# The bulk modulus and longitudinal speed of sound of crystals that contain palladium from calculation

Calculations with SevenNet-0 in SevenNet 0.13.0 gave the bulk modulus and longitudinal speed of sound for 16 crystals that contain palladium, which are tabulated below.

| crystal | structure | bulk modulus (GPa) | longitudinal speed of sound (km/s) |
|---|---|---|---|
| Fe2CoNi4Pd | Pmmm | 161.6 | 4.979 |
| Ag2PdSn | Pm | 77.9 | 3.119 |
| Pd4Se5S3 | R3 | 78.3 | 3.629 |
| PdSe2 | Pa-3 | 72.8 | 3.329 |
| ZnPdO2 | Pmna | 131.5 | 5.031 |
| KInPd | half-Heusler | 31.3 | 2.975 |
| Pd4Si3Ge | P2_1/m | 129.4 | 4.559 |
| NiPd | Pmmn | 188.3 | 4.926 |
| NiPdPtRu | Pmmm | 223.1 | 4.810 |
| Pd4B3 | C2/c | 173.2 | 4.825 |
| YbPd5 | P6/mmm | 123.0 | 4.092 |
| AlCuPd2 | Pmma | 157.6 | 4.652 |
| PdAs2 | Pa-3 | 111.9 | 4.148 |
| Co5Pd | R32 | 177.6 | 5.064 |
| Pd3Pt | Cu3Au type | 171.5 | 4.114 |
| Rb4Ni3Pd3S8 | C2 | 20.9 | 2.694 |

The calculations placed Co5Pd at the top of the range in longitudinal speed of sound, with 5.064 km/s, and Rb4Ni3Pd3S8 at the bottom, with 2.694 km/s. Crystals with a higher bulk modulus mostly showed a higher longitudinal speed of sound as well. Against this tendency, the bulk modulus of NiPdPtRu (223.1 GPa) exceeded that of ZnPdO2 (131.5 GPa), while the longitudinal speed of sound of NiPdPtRu, at 4.810 km/s, was lower than that of ZnPdO2, at 5.031 km/s.